# Calculated Fermi velocity and density for crystals that contain silver

Below are 9 crystals that contain silver, each with its Fermi velocity and density as calculated with r2SCAN+D3(BJ) in VASP 6.6.1.

| crystal | structure | mean Fermi velocity (×10⁵ m/s) | density (g/cm³) |
|---|---|---|---|
| AgF | I4/mmm | 2.0 | 6.97 |
| TlAgO2 | R-3m | 2.1 | 8.86 |
| ScAgO2 | P4/mmm | 2.1 | 5.51 |
| GaAgTeSe | R3m | 4.7 | 6.30 |
| AgSe2N | Imm2 | 5.2 | 5.82 |
| Ag3Au | Cu3Au type | 11.3 | 12.76 |
| MgAg3 | Cu3Au type | 12.8 | 8.48 |
| LiAlAg2 | Heusler | 12.9 | 6.89 |
| LiGaAg2 | Heusler | 12.9 | 7.99 |

The Fermi velocity and the density vary here without any clear connection. The density ranges from 5.51 g/cm³ for ScAgO2 up to 12.76 g/cm³ for Ag3Au.